The table lists the maximum shift of a host atom, defect formation energy and outward shift of the neighbours of 14 point defects in crystals that contain indium, calculated with PET-OMat-S in UPET 0.3.1.

| crystal | crystal structure | defect | max. shift of a host atom (Å) | defect formation energy (eV) | mean outward shift of neighbours (Å) |
|---|---|---|---|---|---|
| Al3InO6 | R3 | In vacancy, cell of 39 atoms | 0.26 | 7.2 | 0.084 |
| Ga3InP4 | R3m | Ga vacancy (site 3 of 3), cell of 31 atoms | 0.22 | 4.0 | −0.071 |
| Al2Ga3InP6 | P-4m2 | Al-on-P antisite (site 1 of 3), cell of 24 atoms | 0.18 | 3.3 | 0.150 |
| Al6InSb7 | R3m | Sb vacancy (site 6 of 7), cell of 41 atoms | 0.85 | 3.1 | −0.236 |
| AlGaInAs3 | P3m1 | As vacancy (next to 3 Al and 1 In), cell of 23 atoms | 0.86 | 3.1 | −0.128 |
| Al3InAs3N | Cm | In-on-As antisite (site 1 of 2), cell of 32 atoms | 0.23 | 2.5 | 0.120 |
| In2BAs3 | P3m1 | As vacancy (next to 1 B), +3% biaxial strain in the (0001) plane, cell of 23 atoms | 0.53 | 1.9 | 0.532 |
| In2SnTe | I-42d | In vacancy, cell of 31 atoms | 0.81 | 1.3 | −0.324 |
| AlIn3N4 | P3m1 | N vacancy (site 4 of 4), cell of 31 atoms | 0.09 | 1.0 | −0.067 |
| AlInAs2 | P-4m2 | In-on-Al antisite, cell of 32 atoms | 0.15 | 0.5 | 0.151 |
| Al3InSb4 | Amm2 | Al-on-In antisite, cell of 32 atoms | 0.13 | −0.2 | −0.122 |
| Sc2AlInN4 | Pmm2 | Al-on-In antisite, cell of 32 atoms | 0.14 | −3.0 | −0.125 |
| ScAl2InN4 | I-4 | Sc-on-In antisite, cell of 32 atoms | 0.07 | −3.2 | −0.068 |
| ScInN2 | C2/m | Sc-on-In antisite, cell of 32 atoms | 0.08 | −4.5 | −0.051 |

Crystals with a larger maximum shift of a host atom mostly have a higher defect formation energy as well. Compare the In vacancy in In2SnTe with the Al-on-P antisite in Al2Ga3InP6: maximum shift of a host atom 0.81 Å against 0.18 Å, defect formation energy 1.3 eV against 3.3 eV. The maximum shift of a host atom of the In vacancy in In2SnTe is larger, and still its defect formation energy is lower. Of all entries, the In vacancy in Al3InO6 has the highest defect formation energy (7.2 eV) and the Sc-on-In antisite in ScInN2 the lowest (−4.5 eV). The mean defect formation energy is −3.6 eV among the 3 crystals that contain scandium and 2.5 eV among the rest.